**Table: gap between filled and empty levels and maximum shift of a host atom for point defects in crystals that contain sodium**

For 16 point defects in crystals that contain sodium, the gap between filled and empty levels and maximum shift of a host atom were computed with PBEsol in Quantum ESPRESSO 7.5. The table shows them.

| crystal | crystal structure | defect | gap between filled and empty levels (eV) | max. shift of a host atom (Å) |
|---|---|---|---|---|
| CsRbNaScF6 | F-43m | Cs-on-Rb antisite, cell of 40 atoms | 7.12 | 0.037 |
| Na2BrCl | P4/mmm | Cl-on-Br antisite, cell of 32 atoms | 4.44 | 0.068 |
| NaMgVO4 | Cmcm | V-on-Mg antisite, cell of 28 atoms | 0.32 | 0.084 |
| NaCrO2 | C2/m | Na vacancy, cell of 31 atoms | 0.00 | 0.126 |
| NaTlO2 | R-3m | Na-on-Tl antisite, cell of 28 atoms | 0.00 | 0.131 |
| Na4LiF5 | R-3m | Na vacancy (site 1 of 2), cell of 29 atoms | 0.00 | 0.141 |
| NaLiNb2O6 | R3 | Li vacancy, cell of 39 atoms | 0.00 | 0.153 |
| Na2Cd3S4 | P-43m | Na interstitial, cell of 37 atoms | 0.00 | 0.166 |
| Na5ReO6 | C2/m | O vacancy (site 1 of 2), cell of 35 atoms | 0.00 | 0.375 |
| NaLi3H8N4 | I-4 | Li vacancy (4-fold site), cell of 31 atoms | 0.00 | 0.438 |
| NaHO | P2_1/m | H vacancy, cell of 23 atoms | 0.16 | 0.439 |
| NaF | rock salt | Na interstitial, cell of 33 atoms | 0.00 | 0.442 |
| NaNO2 | Imm2 | O vacancy, cell of 31 atoms | 0.48 | 0.632 |
| Na4Ag4Te2SeS | I4mm | Se-on-Ag antisite, cell of 24 atoms | 0.00 | 0.691 |
| Na6S2ClO8F | Fm-3m | Na interstitial, cell of 37 atoms | 0.00 | 0.793 |
| RbNaH2O2 | Pm | O vacancy (6-fold site), cell of 35 atoms | 2.39 | 1.087 |

- The maximum shift of a host atom ranges from 0.037 Å for the Cs-on-Rb antisite in CsRbNaScF6 to 1.087 Å for the O vacancy in RbNaH2O2.
- Sorting by maximum shift of a host atom does not sort the gap between filled and empty levels in any recognizable way.
- For the 3 crystals that contain hydrogen, the maximum shift of a host atom averages 0.655 Å. The remaining crystals average 0.295 Å.